# Crystals that contain tin: volume per atom, Young's modulus and transverse speed of sound

Calculations with SevenNet-l3i5+D3(BJ) in SevenNet supply the volume per atom, Young's modulus and transverse speed of sound of the 12 crystals that contain tin shown below.

```
crystal             volume per atom (Å³)  Young's modulus (GPa)  transverse speed of sound (km/s)
Ba3SrSn4O8 (P1)                    19.21                     58                               1.9
ZnSn2O3 (Cmm2)                     17.21                     37                               1.6
ZrSi3Sn2O12 (P1)                   14.72                     59                               2.5
Ba3HfSn2O9 (P-3m1)                 14.47                    239                               3.6
BaCaSn2O6 (P4/mmm)                 13.80                    214                               3.7
NaYSn2O6 (P4/mmm)                  13.01                    201                               3.7
Ca4HfSn3O12 (P-1)                  12.62                    207                               3.7
Ge3SnBi4O14 (R-3m)                 12.56                    190                               2.9
SiGe2Sn3N8 (Cm)                    11.46                    264                               3.9
HfSiSn2O8 (Cmm2)                   11.23                    274                               3.9
Si3Sn3N8 (Imm2)                    10.88                    263                               4.1
HfSi2SnO8 (I-4m2)                  10.83                    247                               3.9
```

The Young's modulus ranges from 37 GPa for ZnSn2O3 to 274 GPa for HfSiSn2O8. In general, a higher transverse speed of sound is accompanied by a higher Young's modulus, though the relation is not strict.

The tendency does not hold for NaYSn2O6 and Ba3HfSn2O9. With a transverse speed of sound of 3.7 km/s, NaYSn2O6 lies above Ba3HfSn2O9 at 3.6 km/s, yet the Young's modulus of NaYSn2O6 is lower, with 201 GPa against 239 GPa. Of the crystals listed, 4 contain hafnium. Their mean Young's modulus is 242 GPa, compared with 161 GPa for the others.